**Table of density of states near the Fermi level and Fermi velocity for crystals of four elements**

The density of states near the Fermi level and Fermi velocity shown here for 7 crystals of four elements are calculated values. SIESTA 5.4.2 was used, with optB88-vdW as the method. The calculations were done on structures that had previously been relaxed with PBE. Mean atomic masses are taken from the formulas and are not results of the calculations.

```
crystal	structure	mean atomic mass (u)	DOS within 0.2 eV of the Fermi level (states/eV per atom)	mean Fermi velocity (×10⁵ m/s)
AlInCoRu	P4mm	75	0.7	2.94
HfMoCN	R3m	75	0.4	4.95
AlCdCoRu	P4mm	75	1.1	2.76
AlCoRuGe	P4mm	65	0.4	3.75
NbMoCN	R3m	54	0.4	5.11
ZrMoCN	R3m	53	0.4	4.77
TiMoCN	R3m	42	0.4	5.09
```

When the crystals are compared by density of states near the Fermi level, those with the higher values are mostly found to have a lower Fermi velocity. The mean Fermi velocity is 4.98 ×10⁵ m/s for the 4 crystals that contain molybdenum and 3.15 ×10⁵ m/s for all others. For NbMoCN, a Fermi velocity of 5.11 ×10⁵ m/s is calculated, which is the highest in the table. The lowest Fermi velocity is that of AlCdCoRu, 2.76 ×10⁵ m/s. The Fermi velocity does not follow a single direction down the group (TiMoCN 5.09 ×10⁵ m/s, ZrMoCN 4.77 ×10⁵ m/s, HfMoCN 4.95 ×10⁵ m/s).